Table of band gap, lattice parameter a and density for crystals with the zinc-blende structure

Calculations with LDA in the unnamed code provide the band gap, lattice parameter a and density of 8 crystals with the zinc-blende structure, which are given in the table below. Because volumes from LDA are usually slightly smaller than measured values, the densities derived from them are usually slightly too high.

```
crystal  band gap (eV)  a (Å)  density (g/cm³)
AlN                3.2   4.34              3.3
GaAs               0.5   5.60              5.5
HgS                0.0   5.81              7.9
InP                0.6   5.83              4.9
CdSe               0.4   6.01              5.9
HgSe               0.0   6.06              8.3
MgTe               2.4   6.37              3.9
HgTe               0.0   6.43              8.2
```

The density ranges from 3.3 g/cm³ for AlN to 8.3 g/cm³ for HgSe. On the whole, the crystals with the larger band gap are those with the lower density. The 3 crystals that contain mercury have a mean density of 8.1 g/cm³, while the others have one of 4.7 g/cm³.